### Values of maximum atomic spin moments in a set of crystals that contain iron

We calculated the maximum atomic spin moments of 14 crystals that contain iron with PBE, using Quantum ESPRESSO 7.5, and list them in the following table. The mean atomic mass was obtained from the formula of each crystal, not calculated.

```
crystal,max. spin moment of an atom (μB),mean atomic mass (u)
MgFeSn2H6 (Amm2),1.40,32.4
LaAl2FeO6 (P4/mmm),3.85,34.5
RbFe2S3 (Cmcm),0.30,48.9
Rb4FeSbCl12 (P4/mmm),3.88,52.5
Sc2GaFe3 (P6_3/mmc),1.75,54.5
MnFe2 (CdI2 type),2.15,55.5
FeNi2 (cubic Laves),3.03,57.7
FeCoNi2 (F-43m),2.75,58.0
MnFePd (Cm),2.69,72.4
Fe3Ni3Pt (R3m),2.80,77.0
Fe2Sb (P4/nmm),2.36,77.8
FeSn (P6/mmm),2.13,87.3
MnFePt (Cm),2.62,102.0
Fe2PdIr (P4/mmm),2.93,102.6
```

No clear trend connects mean atomic mass with maximum atomic spin moment in this set. RbFe2S3 sits at the bottom of the maximum atomic spin moment range with 0.30 μB, and Rb4FeSbCl12 at the top with 3.88 μB.